### Calculated outward shift of the neighbours and maximum shift of a host atom for lead vacancies

The outward shift of the neighbours and maximum shift of a host atom of 11 lead vacancies were computed in VASP at the PBE level and are listed here.

| crystal | crystal structure | defect | mean outward shift of neighbours (Å) | max. shift of a host atom (Å) |
|---|---|---|---|---|
| ZrTiPb2O6 | P4mm | Pb vacancy (site 2 of 2), cell of 29 atoms | 0.06 | 0.64 |
| Si6SnPb | R3m | Pb vacancy, cell of 31 atoms | -0.57 | 1.37 |
| PbTiO3 | P4mm | Pb vacancy, +0.5% biaxial strain in the (001) plane, cell of 29 atoms | 0.10 | 0.24 |
| SnPb | zinc blende | Pb vacancy, cell of 31 atoms | -0.84 | 0.84 |
| Na2MgPb | P6_3/mmc | Pb vacancy, cell of 31 atoms | -0.07 | 0.07 |
| Ti2SnPb3O9 | Cmm2 | Pb vacancy (site 1 of 2), cell of 29 atoms | 0.22 | 0.59 |
| ZrHfPb2O6 | R3m | Pb vacancy (site 2 of 2), cell of 29 atoms | 0.16 | 0.16 |
| Pd2PbAs2 | P4/nmm | Pb vacancy, cell of 29 atoms | -0.02 | 0.10 |
| Sn3PbTe4 | Pm-3m | Pb vacancy, cell of 31 atoms | -0.03 | 0.06 |
| SnPbTeSe | R3m | Pb vacancy, cell of 27 atoms | 0.11 | 0.22 |
| SrCa3Pb12 | Im-3m | Pb vacancy, cell of 31 atoms | -0.04 | 0.08 |

Sorting by the outward shift of the neighbours leaves the maximum shift of a host atom without a clear pattern. The maximum shift of a host atom ranges from 0.06 Å for the Pb vacancy in Sn3PbTe4 to 1.37 Å for the Pb vacancy in Si6SnPb.